## Crystals that contain silver: elastic constant C11, bulk modulus and minimum direct gap

The table lists the elastic constant C11, bulk modulus and minimum direct gap of 7 crystals that contain silver, all calculated with r2SCAN in the unnamed plane-wave code.

```
crystal    structure  C11 (GPa)  bulk modulus (GPa)  minimum direct gap (eV)
K2AlAgCl6      Fm-3m         56                  34                    2.878
AgInTe2        I-42d         53                  42                    0.548
GaAgSe2        I-42d         77                  58                    0.840
AlAgS2          P3m1        136                  85                    2.396
AgNbO3         Fd-3m        198                 134                    1.933
AgSbO3         Fd-3m        233                 149                    0.948
AgPO3          Fd-3m        343                 233                    1.442
```

The elastic constant C11 gives no clear indication of the minimum direct gap here. At 2.878 eV, the minimum direct gap of K2AlAgCl6 is the largest in the set. That of AgInTe2, 0.548 eV, is the smallest.